Density and volume per atom for crystals of space group P3m1

Below are density and volume per atom for 8 crystals of space group P3m1. The values were computed with PBE, using VASP.

| crystal | density (g/cm³) | volume per atom (Å³) |
|---|---|---|
| Cd2HgTe3 | 6.14 | 36.44 |
| Si3Bi2TeSe2 | 6.20 | 26.38 |
| MgZn2TeSe2 | 5.02 | 24.29 |
| TaBiO | 11.29 | 19.90 |
| AlB2As3 | 4.47 | 16.93 |
| ZnGaSiH | 4.08 | 16.70 |
| Ga4AsN3 | 5.74 | 14.32 |
| Al7BN8 | 3.24 | 9.99 |

The table shows a tendency toward a higher density in crystals with a larger volume per atom. One exception: Cd2HgTe3, with volume per atom 36.44 Å³, has a density of 6.14 g/cm³, while TaBiO, with volume per atom 19.90 Å³, has 11.29 g/cm³. So Cd2HgTe3 has the larger volume per atom but its density is lower. Density equals mean atomic mass divided by volume per atom. With mass in u and volume in Å³, multiplying by 1.6605 gives g/cm³. Density ranges from 3.24 g/cm³ for Al7BN8 to 11.29 g/cm³ for TaBiO.